Calculations with r2SCAN in the unnamed code supplied the longitudinal speed of sound, Poisson's ratio and shear modulus shown here for 9 crystals that contain molybdenum. Unlike the other columns, the mean atomic mass comes directly from the formula, not from calculation.

```
crystal	longitudinal speed of sound (km/s)	Poisson's ratio	shear modulus (GPa)	mean atomic mass (u)
W3MoO12 (Im-3m)	8.2	0.27	134	52.5
TiMoN (I4_1md)	7.1	0.31	102	52.6
MoP2 (Cmc2_1)	7.8	0.20	136	52.6
Mo2AlC (P-6m2)	7.3	0.27	124	57.7
V2FeMo (Heusler)	7.0	0.29	119	63.4
TaVMoC2 (R3m)	6.8	0.28	145	70.4
WMoSiGe3 (Cm)	6.5	0.17	166	87.6
NbMo (Cmmm)	5.8	0.36	70	94.4
AgIrWMo (Pmm2)	5.2	0.31	117	145.0
```

At 166 GPa, the shear modulus of WMoSiGe3 is the highest listed. NbMo sits at the other end with 70 GPa. In general, a higher shear modulus goes with a lower Poisson's ratio in this table. TaVMoC2 and W3MoO12 run against this tendency: TaVMoC2 has the higher shear modulus of the two (145 GPa against 134 GPa), yet its Poisson's ratio is higher (0.28 against 0.27).